Gap between filled and empty levels and maximum shift of a host atom of point defects in crystals that contain silicon

Here we look at 6 point defects in crystals that contain silicon. Their gap between filled and empty levels and maximum shift of a host atom were calculated in CP2K with PBE, and the table below shows the results.

| crystal | crystal structure | defect | gap between filled and empty levels (eV) | max. shift of a host atom (Å) |
|---|---|---|---|---|
| Si3Pb2C5 | C2 | Pb interstitial, cell of 31 atoms | 0.25 | 2.24 |
| SiGeO4 | C222_1 | O vacancy (site 1 of 2), cell of 23 atoms | 4.31 | 0.48 |
| Si5Ge4Sn | Imm2 | Si-on-Sn antisite, cell of 50 atoms | 0.16 | 0.19 |
| Si2Ge3Sn | Cm | Si-on-Ge antisite (next to 1 Ge, 1 Si and 2 Sn), cell of 36 atoms | 0.16 | 0.05 |
| SiGe4 | R-3m | Si-on-Ge antisite (site 4 of 4), cell of 30 atoms | 0.17 | 0.05 |
| SiGe5 | Cm | Ge-on-Si antisite, +1.5% biaxial strain in the (11-20) plane, cell of 24 atoms | 0.00 | 0.05 |

As for the gap between filled and empty levels, the two ends of the range are marked by the O vacancy in SiGeO4 with 4.31 eV and by the Ge-on-Si antisite in SiGe5 with 0.00 eV. There is a general tendency in the table for the gap between filled and empty levels to increase as the maximum shift of a host atom increases. Not every pair follows the trend. Compare the Si-on-Sn antisite in Si5Ge4Sn and the Si-on-Ge antisite in SiGe4: the maximum shift of a host atom is 0.19 Å for the Si-on-Sn antisite in Si5Ge4Sn and 0.05 Å for the Si-on-Ge antisite in SiGe4, while the gap between filled and empty levels is 0.16 eV and 0.17 eV, so here the gap between filled and empty levels is smaller for the crystal whose maximum shift of a host atom is larger.